# Table of formation energy and band gap for crystals that contain bismuth

Calculated values only: formation energy and band gap of 8 crystals that contain bismuth, obtained with the unnamed plane-wave code at the rVV10 level.

| crystal | structure | formation energy (eV/atom) | band gap (eV) |
|---|---|---|---|
| Ga2GeBi2S7 | P-3m1 | −0.48 | 0.00 |
| Ca2Bi2Te5 | P-3m1 | −0.59 | 0.00 |
| Ti2PbBiO6 | R3 | −2.34 | 0.00 |
| GeBi2Sb2Te7 | P3m1 | −0.16 | 0.26 |
| BiSbTeSe2 | Cm | −0.28 | 0.23 |
| In2Bi2Te3S3 | Pm | −0.36 | 0.31 |
| Sr2Bi2Te5 | P-3m1 | −0.61 | 0.00 |
| Bi3SbTe2Se4 | Cm | −0.30 | 0.19 |

Broadly, where the band gap is larger, the formation energy is higher too. In2Bi2Te3S3 and BiSbTeSe2 go against this: In2Bi2Te3S3 has the larger band gap (0.31 eV against 0.23 eV), yet its formation energy is lower, −0.36 eV/atom against −0.28 eV/atom. Mean band gap: 0.23 eV for the 3 crystals that contain antimony, 0.06 eV for all others.